The following table gives the maximum atomic spin moment and mean nearest-neighbour distance for 9 single layers. The values are results of RPBE calculations run in SIESTA.

| crystal | max. spin moment of an atom (μB) | mean nearest-neighbour distance (Å) |
|---|---|---|
| CrBr3 | 3.177 | 2.5544 |
| CrRe2MoO12 | 0.886 | 1.7898 |
| CrCl3 | 3.042 | 2.3872 |
| CrI3 | 3.373 | 2.7895 |
| HfVO4 | 1.025 | 1.9955 |
| CrReO6 | 0.255 | 1.7716 |
| TiTaS4 | 0.325 | 2.4817 |
| HfTiV2O8 | 1.010 | 1.9830 |
| TiVO4 | 0.971 | 1.9675 |

Ordering the crystals by mean nearest-neighbour distance shows that the maximum atomic spin moment mostly follows. Those with a larger mean nearest-neighbour distance usually have a larger maximum atomic spin moment. A counterexample is provided by TiTaS4 and HfTiV2O8. The former has the larger mean nearest-neighbour distance, 2.4817 Å as opposed to 1.9830 Å, but the smaller maximum atomic spin moment, 0.325 μB as opposed to 1.010 μB. The crystals CrI3 and CrReO6 mark the two ends of the range in maximum atomic spin moment, with 3.373 μB and 0.255 μB, respectively.